Density and lattice parameter a for crystals of space group P4_2/mmc that contain sulfur

Calculations with r2SCAN in VASP supplied the density and lattice parameter a shown here for 6 crystals of space group P4_2/mmc that contain sulfur. Unlike the other columns, the mean atomic mass comes directly from the formula, not from calculation.

```
crystal,density (g/cm³),mean atomic mass (u),a (Å)
PbS,6.108,120,4.055
SnS,4.753,75,3.663
PdS,6.103,69,3.497
PtS,10.099,114,3.496
CuS,4.453,48,3.443
NiS,4.829,45,3.291
```

PbS has the largest lattice parameter a in the table, at 4.055 Å, and NiS the smallest, at 3.291 Å. In general, a higher mean atomic mass goes with a larger lattice parameter a in this table. For PtS (mean atomic mass 114 u, lattice parameter a 3.496 Å) and SnS (mean atomic mass 75 u, lattice parameter a 3.663 Å), the tendency fails: the higher mean atomic mass belongs to PtS, yet its lattice parameter a is smaller. In NiS 3.291 Å, PdS 3.497 Å, PtS 3.496 Å, a single element moves down its group, and the lattice parameter a changes direction along the way.